## Elastic constant C44 and mean nearest-neighbour distance for crystals that contain mercury

Below are 6 crystals that contain mercury with their elastic constant C44 and mean nearest-neighbour distance. All values come from PBEsol calculations run in GPAW.

```
crystal            C44 (GPa)  mean nearest-neighbour distance (Å)
Cd3Hg3Se5S (P3m1)      12.41                               2.6181
HgS (rock salt)        24.34                               2.7333
HgO (rock salt)        22.63                               2.4225
HgSe (rock salt)       19.99                               2.8397
GaCuHg2S4 (I-4)        33.20                               2.3500
NaHgSb (P6_3/mmc)       6.48                               3.0027
```

The elastic constant C44 and the mean nearest-neighbour distance tend to move in opposite directions: where the elastic constant C44 is higher, the mean nearest-neighbour distance is usually smaller. Compare HgS and Cd3Hg3Se5S: the elastic constant C44 of HgS is higher (24.34 GPa against 12.41 GPa), while its mean nearest-neighbour distance of 2.7333 Å is larger than the 2.6181 Å of Cd3Hg3Se5S. Down the group, the elastic constant C44 goes up at some steps and down at others (HgO 22.63 GPa, HgS 24.34 GPa, HgSe 19.99 GPa).